We calculated mean nearest-neighbour distance, density, minimum optical phonon frequency and bulk modulus for 15 crystals of space group P2/m that contain nickel. All values come from EAM calculations carried out in LAMMPS.

| crystal | mean nearest-neighbour distance (Å) | density (g/cm³) | min. optical phonon at Γ (cm⁻¹) | bulk modulus (GPa) |
|---|---|---|---|---|
| Fe7Co5Ni2 | 2.456 | 8.343 | 81 | 169.8 |
| Co3Ni4Pt | 2.479 | 11.187 | 104 | 187.9 |
| Co3Ni4Pd | 2.496 | 9.295 | 118 | 171.8 |
| Fe3CoNi8 | 2.502 | 8.665 | 81 | 159.5 |
| CoNi2Cu | 2.505 | 8.916 | 132 | 168.4 |
| Ni3Cu5 | 2.510 | 8.812 | 80 | 152.4 |
| CoNiPt | 2.520 | 14.383 | 55 | 200.0 |
| FeCoNiPt | 2.527 | 13.209 | 73 | 187.2 |
| FeCoNiPd | 2.583 | 9.485 | 86 | 156.1 |
| FeNiPt2 | 2.597 | 16.566 | 65 | 208.5 |
| CoNiPt2 | 2.603 | 16.486 | 72 | 222.0 |
| Ni2PdPt | 2.604 | 13.553 | 73 | 197.4 |
| CoNiPdPt | 2.612 | 13.466 | 78 | 209.2 |
| FeNiPd2 | 2.641 | 10.258 | 76 | 168.0 |
| Ni2AgAu | 2.692 | 12.195 | 46 | 140.8 |

In most pairs of crystals, the one with the higher density also has the higher bulk modulus. The tendency does not hold for Ni2AgAu and Fe7Co5Ni2. Although the density of Ni2AgAu is higher (12.195 g/cm³ compared with 8.343 g/cm³), its bulk modulus of 140.8 GPa is lower than the 169.8 GPa of Fe7Co5Ni2. The highest bulk modulus in the table belongs to CoNiPt2 (222.0 GPa), the lowest to Ni2AgAu (140.8 GPa).